We calculated the volume per atom, density and minimum optical phonon frequency of 11 crystals of space group P-6m2 using PET-MAD-S 1.6 as implemented in UPET. The table below collects the values.

```
crystal    volume per atom (Å³)  density (g/cm³)  min. optical phonon at Γ (cm⁻¹)
La2TiS2N2                  19.1            5.194                             41.2
RbSr2AsI2                  39.4            4.142                             41.8
La2ZrS2N2                  20.5            5.325                             28.4
InCu3AuBi                  18.1           10.850                            -44.7
La2HfS2N2                  20.2            6.439                             28.5
Cd2IBr3                    36.3            4.508                            -34.3
Al3Ag                      16.3            4.820                             80.4
Na6SeC                     22.3            2.134                           -132.8
BiSbSe4                    26.8            6.690                            -40.3
Ru2Mo3N5                   10.4            8.971                           -146.8
NbW2CN2                    10.5           13.162                            119.7
```

No clear link between the minimum optical phonon frequency and the volume per atom emerged from these values. The minimum optical phonon frequency hardly separated La2TiS2N2 from RbSr2AsI2 (41.2 cm⁻¹ against 41.8 cm⁻¹). The volume per atom did, at 19.1 Å³ against 39.4 Å³.

In the table of phonon frequencies, a negative value stood for an imaginary frequency, which meant that the structure was not stable in this form.